The table below lists 9 carbon interstitials with their density of states near the Fermi level and defect formation energy. All values were calculated with r2SCAN in the unnamed code.

```
crystal	crystal structure	defect	DOS within 0.4 eV of the Fermi level (states/eV per atom)	defect formation energy (eV)
BaPtSi3	I4mm	C interstitial, cell of 26 atoms	0.313	1.3
AlNi	R-3m	C interstitial, cell of 33 atoms	0.438	1.6
NiSi2	I4/mcm	C interstitial, +0.8% biaxial strain in the (001) plane, cell of 25 atoms	0.270	1.7
WMo8	I4/mmm	C interstitial, cell of 28 atoms	0.622	1.7
TaNb2SiC4	P3m1	C interstitial, cell of 33 atoms	0.338	1.9
Ir	fcc	C interstitial, cell of 28 atoms	0.872	2.8
Tl2Au	I4/mcm	C interstitial, cell of 25 atoms	0.394	3.6
Nb2MoN3	Cmcm	C interstitial, cell of 37 atoms	0.288	4.5
WMoN2	P3m1	C interstitial, cell of 33 atoms	0.338	7.9
```

In this table there is no clear relation between defect formation energy and density of states near the Fermi level. We consider neutral defects only, with energies for atoms exchanged with the pure elements.